Crystals that contain barium: computed band gap and effective electron mass

The following band gap and effective electron mass of 7 crystals that contain barium were calculated with FLEUR MaX-R8.1 at the PBE level. Before these calculations, all structures had been relaxed with PBEsol. The mean atomic mass is not a calculated result but follows from the formula.

| crystal | mean atomic mass (u) | band gap (eV) | electron mass (mₑ) |
|---|---|---|---|
| Ba3Ti2SnO9 (Cmmm) | 51.36 | 2.4 | 2.1 |
| BaTiO3 (P4mm) | 46.64 | 1.9 | 0.6 |
| BaTiO3 (cubic perovskite) | 46.64 | 1.8 | 0.5 |
| BaF2 (fluorite) | 58.44 | 6.9 | 0.5 |
| BaTaAlPbO6 (F-43m) | 64.85 | 3.4 | 0.4 |
| CsBaI3 (cubic perovskite) | 130.19 | 3.6 | 0.4 |
| BaTaSbO6 (F-43m) | 59.56 | 2.7 | 0.4 |

Where the mean atomic mass is higher, the band gap is mostly larger too. BaTaAlPbO6 and BaF2 go against this tendency: BaTaAlPbO6 has the higher mean atomic mass (64.85 u against 58.44 u), yet its band gap is smaller (3.4 eV against 6.9 eV).